Each row of the table is one of 12 crystals that contain cadmium. The columns hold formation energy and transverse speed of sound, and these were computed in SevenNet with SevenNet-l3i5+D3(BJ).

| crystal | formation energy (eV/atom) | transverse speed of sound (km/s) |
|---|---|---|
| MgZn4CdO6 (Cm) | −1.57 | 2.49 |
| CdGeO3 (R-3c) | −1.42 | 2.97 |
| MgZn2CdO4 (Pm) | −1.63 | 2.47 |
| HfCd4SiO8 (P2/m) | −1.91 | 2.53 |
| KCdCClO3 (P-6m2) | −1.56 | 2.22 |
| CdS (wurtzite) | −0.68 | 1.63 |
| Cd3Hg3Se5S (P3m1) | −0.37 | 1.30 |
| Zn3CdHg2S6 (Cm) | −0.60 | 1.80 |
| Mg3ZnCd2Se3S3 (P31m) | −1.01 | 1.96 |
| Mg3CdO4 (P-43m) | −2.25 | 2.95 |
| Mg3Cd3Se5S (P3m1) | −0.91 | 1.82 |
| In2Cd3SnO8 (Cm) | −1.35 | 1.94 |

The transverse speed of sound and the formation energy tend to move in opposite directions. A crystal with a higher transverse speed of sound usually has a lower formation energy. The tendency does not hold everywhere. Take CdGeO3 and MgZn2CdO4. The transverse speed of sound of CdGeO3 is 2.97 km/s and that of MgZn2CdO4 is 2.47 km/s, so CdGeO3 has the higher transverse speed of sound. Even so, the formation energy of CdGeO3 is higher than that of MgZn2CdO4, −1.42 eV/atom compared with −1.63 eV/atom. The transverse speed of sound alone does not fix the formation energy. CdGeO3 and Mg3CdO4 have a similar transverse speed of sound, 2.97 km/s and 2.95 km/s, and still a clearly different formation energy, −1.42 eV/atom and −2.25 eV/atom.